### Computed formation energy, Young's modulus and elastic constant C11 of selected crystals that contain antimony

The table lists the formation energy, Young's modulus and elastic constant C11 of 9 crystals that contain antimony, calculated with PET-MAD-S 1.6 in UPET 0.3.1.

```
crystal       structure  formation energy (eV/atom)  Young's modulus (GPa)  C11 (GPa)
Ga5In3Sb8          P3m1                      -0.205                   65.1      82.30
InAlSb2             R3m                      -0.235                   58.1      80.27
Ga2In4Sb3As3       P3m1                      -0.249                   63.0      81.21
AlGaSbP            P3m1                      -0.298                   85.0     102.16
Al5Sb3As2         I-4m2                      -0.375                   83.2     106.00
Ga6SbAs5           P31m                      -0.388                   96.8     118.16
Al6SbAs3N2         P3m1                      -0.429                   81.2     107.17
BaZnPdSb2        P4/nmm                      -0.775                   65.7      88.89
K5Sr2Sb3         I4/mmm                      -0.806                   27.1      33.15
```

The highest elastic constant C11 in the table is found for Ga6SbAs5, with 118.16 GPa. The lowest elastic constant C11 is that of K5Sr2Sb3, with 33.15 GPa. For most pairs of crystals in the table, the one with the higher elastic constant C11 also has the higher Young's modulus. Compared with AlGaSbP, Al6SbAs3N2 has a higher elastic constant C11 (107.17 GPa against 102.16 GPa) and nevertheless a lower Young's modulus (81.2 GPa against 85.0 GPa). The 4 crystals that contain arsenic have a mean elastic constant C11 of 103.13 GPa, compared with 77.35 GPa for the others.